### Calculated mean nearest-neighbour distance, work function and density of states near the Fermi level for films with (001) faces that contain carbon

We use Quantum ESPRESSO to calculate, with LDA, the mean nearest-neighbour distance, work function and density of states near the Fermi level of 6 films with (001) faces that contain carbon. The table collects the results.

```
crystal        crystal structure                     film  mean nearest-neighbour distance (Å)  work function (eV)  DOS within 0.2 eV of the Fermi level (states/eV per atom)
HfC(001)                       –  12 Å, Hf at the surface                               2.2456                 4.5                                                      0.150
Hf3Nb2C5(001)                  –  12 Å, Nb at the surface                               2.1621                 4.0                                                      0.164
Ti4Si3C(001)                   –   10 Å, C at the surface                               2.2907                 3.4                                                      0.735
Ta2VC3(001)                 Immm                    9.1 Å                               2.0944                 4.2                                                      0.567
ZrHf2C3(001)                Immm                    4.9 Å                               2.2446                 4.0                                                      0.517
Zr2Hf3C5(001)                  –  12 Å, Zr at the surface                               2.2575                 4.3                                                      0.161
```

Of all entries, HfC(001) shows the largest work function (4.5 eV), while Ti4Si3C(001) shows the smallest work function (3.4 eV). The density of states near the Fermi level and the work function mostly move in opposite directions in this table. Ta2VC3(001) and Hf3Nb2C5(001) break the tendency. The density of states near the Fermi level is higher for Ta2VC3(001) (0.567 states/eV per atom, against 0.164 states/eV per atom), while the work function is larger for Ta2VC3(001) (4.2 eV, against 4.0 eV).